The following table gives calculated effective hole mass and band gap for 9 crystals that contain scandium. The calculations used PBEsol as implemented in VASP. Unlike the other columns, the mean atomic mass derives from the formula rather than from the calculations.

| crystal | hole mass (mₑ) | band gap (eV) | mean atomic mass (u) |
|---|---|---|---|
| Sc2Hg3Sb4 (P-43m) | 0.1 | 0.3 | 130.97 |
| MgSc4ZnSe8 (F-43m) | 0.3 | 0.4 | 64.38 |
| ScGa3C3 (P6_3/mmc) | 0.3 | 0.3 | 41.45 |
| ScInN2 (Amm2) | 0.7 | 0.7 | 46.95 |
| KScHf2O6 (P4/mmm) | 1.2 | 1.8 | 53.70 |
| Sc2ZnTe2Se2 (C2) | 1.4 | 1.2 | 81.20 |
| ScGa2B3N6 (Cm) | 1.6 | 2.4 | 25.07 |
| NaScSe2O6 (Pnma) | 1.8 | 3.8 | 32.19 |
| ScAlIn2O6 (R-3) | 2.0 | 2.4 | 39.76 |

A mean band gap of 2.7 eV applies to the 3 crystals that contain oxygen, while the rest average 0.9 eV. Crystals with a larger effective hole mass generally have a larger band gap as well. One departure from the trend concerns Sc2ZnTe2Se2 and KScHf2O6. The effective hole mass is 1.4 mₑ for Sc2ZnTe2Se2 and 1.2 mₑ for KScHf2O6, while the band gap is 1.2 eV and 1.8 eV respectively, so the band gap of Sc2ZnTe2Se2 is smaller.